The table below gives mean nearest-neighbour distance, band gap and effective electron mass for 13 crystals that contain aluminium, all calculated with r2SCAN+D4 using the unnamed plane-wave code.

<table>
<tr><th>crystal</th><th>mean nearest-neighbour distance (Å)</th><th>band gap (eV)</th><th>electron mass (mₑ)</th></tr>
<tr><td>AlGa3O6 (R3)</td><td>1.8964</td><td>4.286</td><td>0.3</td></tr>
<tr><td>Al2TeS2 (I4_1md)</td><td>2.3314</td><td>3.113</td><td>0.5</td></tr>
<tr><td>Na2Al3AgO6 (C2/m)</td><td>2.0395</td><td>2.858</td><td>0.4</td></tr>
<tr><td>Al2Se2S (Imm2)</td><td>2.2775</td><td>2.686</td><td>0.4</td></tr>
<tr><td>AlGaTeS2 (Cc)</td><td>2.3340</td><td>2.406</td><td>0.4</td></tr>
<tr><td>NaAl3Ag2O6 (C2/m)</td><td>2.0608</td><td>1.963</td><td>0.4</td></tr>
<tr><td>AlAuS2 (P6_3/mmc)</td><td>2.3209</td><td>1.930</td><td>0.3</td></tr>
<tr><td>AlGa4InP6 (R3)</td><td>2.3677</td><td>1.730</td><td>0.2</td></tr>
<tr><td>Zn2AlCuTe4 (I-42m)</td><td>2.5956</td><td>1.708</td><td>0.1</td></tr>
<tr><td>Al2In3P5 (I-4m2)</td><td>2.4588</td><td>1.661</td><td>0.2</td></tr>
<tr><td>AlGaTe5 (I-4)</td><td>2.6996</td><td>1.485</td><td>0.4</td></tr>
<tr><td>AlGa4InAs6 (R3)</td><td>2.4583</td><td>0.867</td><td>0.1</td></tr>
<tr><td>Al2GaSbAs2 (P3m1)</td><td>2.4815</td><td>0.437</td><td>0.1</td></tr>
</table>

I see a general tendency for a larger band gap to go with a smaller mean nearest-neighbour distance. One case against the trend: for Al2TeS2 the band gap is 3.113 eV and the mean nearest-neighbour distance is 2.3314 Å, for NaAl3Ag2O6 the band gap is 1.963 eV and the mean nearest-neighbour distance is 2.0608 Å. The larger band gap here comes with the larger mean nearest-neighbour distance. Of all entries, AlGaTe5 has the largest mean nearest-neighbour distance, at 2.6996 Å, and AlGa3O6 has the smallest, at 1.8964 Å.